Ionisation energy, electron affinity and band gap for films that contain gallium

Listed: ionisation energy, electron affinity and band gap of 15 films that contain gallium. All values were calculated with HSE06@PBE in GPAW. Prior to these calculations, all structures had been relaxed with PBEsol.

```
crystal,crystal structure,film,ionisation energy (eV),electron affinity (eV),band gap (eV)
Ga2O3(10-11),R-3c,8.3 Å,8.741,5.067,3.67
AlGa3As2P2(010),Cm,5.9 Å,5.669,4.762,0.91
Ga3AsP2(100),I-4m2,5.8 Å,5.586,4.734,0.85
GaAs(110),zinc blende,6.0 Å,5.338,4.574,0.76
GaIn2P3(100),I-4m2,6.1 Å,5.572,4.564,1.01
AlGa2In3As3P3(010),Cm,18.3 Å,5.198,3.782,1.42
GaSb(110),zinc blende,17.3 Å,4.710,3.764,0.95
Ga4InAs2P3(010),Cm,7.9 Å,5.552,3.757,1.80
Ga5SbAs4(010),Cm,8.1 Å,5.216,3.712,1.50
GaIn3As2P2(010),Cm,8.3 Å,5.462,3.680,1.78
Ga2AsN(010),Cm,10.7 Å,5.720,3.650,2.07
AlGaPN(010),Cm,5.2 Å,5.624,3.605,2.02
GaAgSe2(110),I-42d,4.2 Å,6.668,3.496,3.17
Ga3As2P(100),Imm2,3.9 Å,5.742,3.421,2.32
Li3Al2GaO6(010),C2/m,4.3 Å,6.739,2.687,4.05
```

A larger band gap tends to go with a higher ionisation energy, though not in every case. Ga5SbAs4(010) and Ga3AsP2(100) run against this. Ga5SbAs4(010) has the larger band gap (1.50 eV against 0.85 eV), but its ionisation energy, 5.216 eV, is lower than the 5.586 eV of Ga3AsP2(100). The tendency is also not followed by GaIn3As2P2(010) when compared with AlGa3As2P2(010). Although a larger band gap is recorded for GaIn3As2P2(010) (1.78 eV, against 0.91 eV for AlGa3As2P2(010)), its ionisation energy of 5.462 eV is lower than that of AlGa3As2P2(010), which is 5.669 eV. The 9 crystals that contain arsenic have a mean ionisation energy of 5.498 eV, the others one of 6.342 eV. Of all entries, the ionisation energy is highest for Ga2O3(10-11), at 8.741 eV, and lowest for GaSb(110), at 4.710 eV.